## Calculated values of defect formation energy, gap between filled and empty levels and outward shift of the neighbours for point defects in crystals that contain silicon

Using PBEsol in the unnamed code, we calculated the defect formation energy, gap between filled and empty levels and outward shift of the neighbours of 13 point defects in crystals that contain silicon, which the table below summarizes.

```
crystal     crystal structure                                                                             defect  defect formation energy (eV)  gap between filled and empty levels (eV)  mean outward shift of neighbours (Å)
Ge2SiN4                    Cc                                  Si-on-Ge antisite (site 2 of 2), cell of 28 atoms                         -2.48                                      2.58                                  -0.1
Si2Ge3Sn                I-4m2         Sn-on-Si antisite, +1% biaxial strain in the (001) plane, cell of 54 atoms                          0.05                                      0.09                                   0.2
In2CdSiAs4              I-42m                                                Cd-on-In antisite, cell of 32 atoms                          0.80                                      0.00                                   0.0
Ru4Si3Ge                   R3                                                Ge-on-Si antisite, cell of 32 atoms                          0.81                                      0.20                                   0.0
SiO2                     Ima2                                          O vacancy (site 3 of 3), cell of 35 atoms                          1.08                                      5.32                                  -0.3
Si2Ge3SnN8                R3m                                N vacancy (next to 3 Ge and 1 Sn), cell of 27 atoms                          1.71                                      0.00                                  -0.1
SiGe6Sn5                 P31m                                         Ge vacancy (site 1 of 3), cell of 35 atoms                          1.85                                      0.00                                  -0.3
Si3Ge5Sn2                Imm2                                         Ge vacancy (site 2 of 3), cell of 29 atoms                          1.97                                      0.00                                  -0.5
Si5Ge3                   Amm2  Si vacancy (site 3 of 4), +1% biaxial strain in the (100) plane, cell of 31 atoms                          3.02                                      0.00                                  -0.1
SiGe                       Cm                                         Ge vacancy (site 3 of 5), cell of 29 atoms                          3.40                                      0.00                                  -0.4
Si6GeSnO16                 C2                                          O vacancy (site 3 of 8), cell of 23 atoms                          3.75                                      3.72                                  -0.3
ZrSiC2                   P3m1                                         Si vacancy (site 2 of 2), cell of 31 atoms                          5.92                                      0.79                                   0.5
Sc2Si2O7                 C2/m                                                       Sc vacancy, cell of 32 atoms                         14.43                                      0.05                                   0.4
```

- Ordering the crystals by defect formation energy does not produce a recognizable trend in the gap between filled and empty levels.
- Of the crystals in the table, the Sc vacancy in Sc2Si2O7 has the highest defect formation energy (14.43 eV) and the Si-on-Ge antisite in Ge2SiN4 the lowest defect formation energy (-2.48 eV).
- The mean defect formation energy is 6.42 eV among the 3 crystals that contain oxygen and 1.71 eV among the rest.

All defects are treated as neutral, with energies given for atoms exchanged with the pure elements.